This page lists the density, band gap, effective electron mass and volume per atom of 8 crystals that contain sodium. I calculated all values with TPSS in VASP.

```
crystal                    density (g/cm³)  band gap (eV)  electron mass (mₑ)  volume per atom (Å³)
Na2PtC2 (P-3m1)                       4.72            0.3               0.142                  18.6
CsNaPdI2Br4 (I-4m2)                   4.35            0.5               0.169                  35.4
NaGeI3 (cubic perovskite)             3.96            0.5               0.085                  39.9
NaI (rock salt)                       3.61            3.9               0.279                  34.5
Na4IBr3 (Pm-3m)                       3.24            4.2               0.319                  29.3
Na2Mg2SbP (P4mm)                      2.77            0.9               0.228                  24.7
Na2SnCl6 (Fm-3m)                      2.50            2.6               0.492                  27.9
NaLiCl2 (P4/mmm)                      2.07            5.7               0.436                  20.2
```

As a rule, the higher the density, the smaller the effective electron mass, although the trend is not strict. One case against the trend: for Na2PtC2 the density is 4.72 g/cm³ and the effective electron mass is 0.142 mₑ, for NaGeI3 the density is 3.96 g/cm³ and the effective electron mass is 0.085 mₑ. The higher density here comes with the larger effective electron mass. Of all entries, Na2SnCl6 has the largest effective electron mass, at 0.492 mₑ, and NaGeI3 has the smallest, at 0.085 mₑ.